The density, density of states near the Fermi level and formation energy listed here for 12 crystals that contain silver are calculated values (PBEsol, VASP). The mean atomic mass follows directly from each formula and is not an output of the calculations.

```
crystal	structure	density (g/cm³)	DOS within 0.2 eV of the Fermi level (states/eV per atom)	mean atomic mass (u)	formation energy (eV/atom)
AgAu2	Immm	16.49	0.26	167.3	-0.05
Mg2CdAg	Heusler	5.90	0.28	67.2	-0.18
Ag5Hg4	I4/mmm	13.27	0.28	149.1	0.01
MgAg3	Cu3Au type	8.51	0.28	87.0	-0.17
CdCu2Ag	P4/mmm	9.79	0.29	86.8	0.06
In2CuAg5	Pm	10.12	0.32	104.1	-0.03
Cu3AgPd2Sn2	R3m	10.19	0.33	93.6	-0.16
ScV2AgO6	P4/mmm	5.62	0.38	35.1	-2.18
NiCu4AgBi2	Pm	10.82	0.40	104.8	0.13
Lu4Ag2AuPt	R-3m	13.20	0.53	163.5	-0.75
Sc2TaNbAg4	Pmm2	9.33	1.14	99.4	0.11
AgRh	Cmmm	11.57	1.33	105.4	0.32
```

A higher density generally goes with a higher mean atomic mass here, though not in every case. The tendency fails for Ag5Hg4 compared with Lu4Ag2AuPt. Its density is higher (13.27 g/cm³ against 13.20 g/cm³), but its mean atomic mass is lower (149.1 u against 163.5 u). Of all entries, AgAu2 reaches the highest density, 16.49 g/cm³, while ScV2AgO6 has the lowest density, 5.62 g/cm³.